The formation energy and effective hole mass of 11 crystals of three elements were obtained from PBEsol calculations run in VASP, and the results are tabulated here.

```json
[
  {"crystal": "Si4GeSn", "structure": "P-1", "formation energy (eV/atom)": 0.0533, "hole mass (mₑ)": 0.165},
  {"crystal": "Al5InSb6", "structure": "P31m", "formation energy (eV/atom)": -0.0983, "hole mass (mₑ)": 0.178},
  {"crystal": "Na4HgP2", "structure": "R-3m", "formation energy (eV/atom)": -0.3407, "hole mass (mₑ)": 0.729},
  {"crystal": "Ta3VS10", "structure": "P-4", "formation energy (eV/atom)": -0.6009, "hole mass (mₑ)": 0.716},
  {"crystal": "Li5AsO", "structure": "F-43m", "formation energy (eV/atom)": -0.8503, "hole mass (mₑ)": 0.223},
  {"crystal": "LiGaS2", "structure": "R3m", "formation energy (eV/atom)": -0.9204, "hole mass (mₑ)": 0.740},
  {"crystal": "MgZnSe2", "structure": "P-4m2", "formation energy (eV/atom)": -0.9292, "hole mass (mₑ)": 0.341},
  {"crystal": "HfSnO4", "structure": "P2_1/m", "formation energy (eV/atom)": -2.6374, "hole mass (mₑ)": 1.847},
  {"crystal": "Al2GaF9", "structure": "P4/mmm", "formation energy (eV/atom)": -3.2397, "hole mass (mₑ)": 2.652},
  {"crystal": "YAlO3", "structure": "R-3", "formation energy (eV/atom)": -3.2969, "hole mass (mₑ)": 1.624},
  {"crystal": "GdLuO3", "structure": "P-3m1", "formation energy (eV/atom)": -3.5542, "hole mass (mₑ)": 0.962}
]
```

The highest formation energy in the table, 0.0533 eV/atom, was found for Si4GeSn. The lowest, -3.5542 eV/atom, was found for GdLuO3. In most cases, a larger effective hole mass went with a lower formation energy. The tendency did not hold for Na4HgP2 and Li5AsO. Na4HgP2 had an effective hole mass of 0.729 mₑ and a formation energy of -0.3407 eV/atom, while Li5AsO had 0.223 mₑ and -0.8503 eV/atom, so the larger effective hole mass came with the higher formation energy. A mean formation energy of -2.5847 eV/atom was found for the 4 crystals that contain oxygen, compared with -0.8680 eV/atom for the remaining ones.